Crystals that contain oxygen and their calculated linear thermal expansion coefficient at 300 K, elastic constant C13 and electronic permittivity

For this numerical experiment the linear thermal expansion coefficient at 300 K, elastic constant C13 and electronic permittivity of 6 crystals that contain oxygen were calculated with PBEsol, using Quantum ESPRESSO, and the results are collected in the following table.

| crystal | structure | linear thermal expansion at 300 K (×10⁻⁶/K) | C13 (GPa) | electronic relative permittivity |
|---|---|---|---|---|
| La2SeO2 | P-3m1 | 9.36 | 68.83 | 5.72 |
| HfSiO4 | I4_1/amd | 2.81 | 150.99 | 3.92 |
| BaO2 | I4/mmm | 26.95 | 36.77 | 3.66 |
| SrHgO2 | R-3m | 8.11 | 50.74 | 3.81 |
| LiGaO2 | R-3m | 14.50 | 43.22 | 3.75 |
| MgZnO2 | P-4m2 | 4.47 | 119.21 | 3.81 |

The electronic permittivity and the elastic constant C13 broadly rise together: crystals whose electronic permittivity is higher usually also have a higher elastic constant C13. One pair that departs from this trend is La2SeO2 and HfSiO4. Although the electronic permittivity of La2SeO2 is higher (5.72 compared with 3.92), its elastic constant C13 of 68.83 GPa is lower than the 150.99 GPa found for HfSiO4. With electronic permittivity values of 3.75 and 3.81, LiGaO2 and MgZnO2 are nearly equal in this respect, while their elastic constant C13 values, 43.22 GPa and 119.21 GPa, are clearly apart. The calculated electronic permittivity reaches its largest value for La2SeO2, namely 5.72, and its smallest for BaO2, namely 3.66.